Computed mean nearest-neighbour distance, density and formation energy for crystals that contain yttrium

We calculated the mean nearest-neighbour distance, density and formation energy of 9 crystals that contain yttrium. The method was BLYP. The calculations ran in VASP. The mean atomic mass comes from the formula alone. No calculation was needed for it.

| crystal | mean nearest-neighbour distance (Å) | mean atomic mass (u) | density (g/cm³) | formation energy (eV/atom) |
|---|---|---|---|---|
| YSe (rock salt) | 2.94 | 83.94 | 5.50 | -1.7624 |
| LaYRu6Sn4 (P6/mmm) | 2.82 | 109.09 | 8.55 | -0.0580 |
| LaYRh6Sn4 (P6/mmm) | 2.82 | 110.01 | 8.59 | -0.5337 |
| YSe (zinc blende) | 2.81 | 83.94 | 4.08 | -1.4989 |
| LaYCo6Sn4 (P6/mmm) | 2.70 | 88.02 | 7.73 | -0.0327 |
| Y3ZnTlP4 (P-43m) | 2.68 | 73.37 | 3.82 | -0.9831 |
| YSc4N5 (I4/mmm) | 2.25 | 33.88 | 4.47 | -1.8695 |
| YAlO3 (Cc) | 1.85 | 32.78 | 3.48 | -3.4813 |
| YB6 (Pm-3m) | 1.84 | 21.97 | 3.65 | -0.4294 |

As a rule, a larger mean nearest-neighbour distance goes with a higher mean atomic mass in this table. Compare YSe (rock salt) with LaYRu6Sn4. YSe (rock salt) has a mean nearest-neighbour distance of 2.94 Å, LaYRu6Sn4 one of 2.82 Å. Still, YSe (rock salt) has a lower mean atomic mass, with 83.94 u against 109.09 u. YSe (rock salt) has the largest mean nearest-neighbour distance, with 2.94 Å. YB6 has the smallest, with 1.84 Å.